Boron-doped crystals: calculated maximum gap near the Fermi level and substitution energy

For 6 boron-doped crystals, the maximum gap near the Fermi level and substitution energy were calculated with PBEsol, using CP2K. The results are given in the following table.

| crystal | crystal structure | defect | max. gap near the Fermi level (eV) | substitution energy (eV) |
|---|---|---|---|---|
| Si3Ge2 | Imm2 | B-doped, cell of 30 atoms | 0.20 | 0.6 |
| Si7Ge | P-4m2 | B-doped, −3% biaxial strain in the (001) plane, cell of 32 atoms | 0.28 | 0.4 |
| ZnCdSeS | R3m | B-doped, cell of 32 atoms | 0.46 | 3.0 |
| ZnSnP2 | I-42d | B-doped, cell of 40 atoms | 0.89 | 0.9 |
| SiC | R3m | B-doped, cell of 40 atoms | 1.35 | 2.1 |
| GeC3O8 | C2 | B-doped, cell of 24 atoms | 4.06 | -2.7 |

No clear relation between the substitution energy and the maximum gap near the Fermi level was evident in this table. The maximum gap near the Fermi level was largest for B-doped GeC3O8, at 4.06 eV, and smallest for B-doped Si3Ge2, at 0.20 eV. Defect energies were computed for the neutral state, taking the pure elements as the reference for atoms added or removed.